Below, the minimum direct gaps of 18 crystals of space group R-3m are shown. These values were obtained from LAK calculations in VASP 6.6.1. Before these calculations, the structures had been relaxed with r2SCAN. Unlike the other columns, the mean atomic mass is taken from the formula. No calculation is needed for it.

\begin{tabular}{lrr}
\hline
crystal & minimum direct gap (eV) & mean atomic mass (u) \\
\hline
KBiS2 & 2.41 & 78.05 \\
Sc3Zn2AlO8 & 4.10 & 30.04 \\
NaCoO2 & 2.29 & 28.48 \\
Si3Ge2 & 1.43 & 45.90 \\
ZrHfS4 & 0.52 & 66.33 \\
HgPb3Se4 & 1.03 & 142.26 \\
AgBiO2 & 1.51 & 87.21 \\
ZrTiO4 & 2.30 & 33.85 \\
Y4HfGe3O14 & 4.74 & 44.36 \\
Y4InN5 & 1.77 & 54.05 \\
NaBiO2 & 2.14 & 65.99 \\
MgCdS2 & 2.48 & 50.21 \\
CuScO2 & 2.58 & 35.12 \\
Li5Cl2F3 & 5.48 & 16.26 \\
NaBiTe2 & 1.79 & 121.79 \\
TiSn3S8 & 1.18 & 55.04 \\
Pb2SeS & 1.06 & 131.36 \\
MgCdO2 & 2.69 & 42.18 \\
\hline
\end{tabular}

Crystals with a larger minimum direct gap mostly have a lower mean atomic mass. This is a tendency, not a strict rule. One exception is KBiS2 compared with Si3Ge2: KBiS2 has the larger minimum direct gap of the two (2.41 eV against 1.43 eV), yet its mean atomic mass is higher (78.05 u against 45.90 u). The same kind of deviation is also seen when Y4HfGe3O14 is compared with NaCoO2. A larger minimum direct gap is computed for Y4HfGe3O14 (4.74 eV against 2.29 eV). Even so, a higher mean atomic mass is computed for Y4HfGe3O14 (44.36 u) than for NaCoO2 (28.48 u).